# Poisson's ratio and minimum optical phonon frequency of crystals that contain lead

The Poisson's ratio and minimum optical phonon frequency of 15 crystals that contain lead are listed in the table below. All values were calculated at the PBE level with Quantum ESPRESSO.

```
crystal            structure  Poisson's ratio  min. optical phonon at Γ (cm⁻¹)
Si9Pb                    I-4            0.218                               97
CaTi2PbO6               Pmm2            0.267                               79
PbSbAsO6                P312            0.300                               73
SrTi2PbO6               P4mm            0.255                               69
CaPbS2                P4/mmm            0.255                               69
CaPbO2                  Pmma            0.295                               67
LaPb3             Cu3Au type            0.308                               55
Ba2TiPbO6               P4mm            0.243                               49
Li4PbSe2I2            P4/mmm            0.291                               17
Ge2PbSe3               P-3m1            0.212                              -73
Ba2ZrPbO6              Fm-3m            0.257                              -89
Ge2PbS3                P-3m1            0.219                             -103
PbZrO3      cubic perovskite            0.286                             -125
Sr2ZrPbO6             P4/mmm            0.269                             -174
ZrTiPb2O6             P4/mmm            0.283                             -235
```

When the Poisson's ratio is compared with the minimum optical phonon frequency, no clear pattern emerges. The highest minimum optical phonon frequency in the table is found for Si9Pb (97 cm⁻¹), and the lowest for ZrTiPb2O6 (-235 cm⁻¹). As is conventional, imaginary phonon frequencies are reported as negative numbers in the table. A structure for which such a frequency is found is not stable in this form.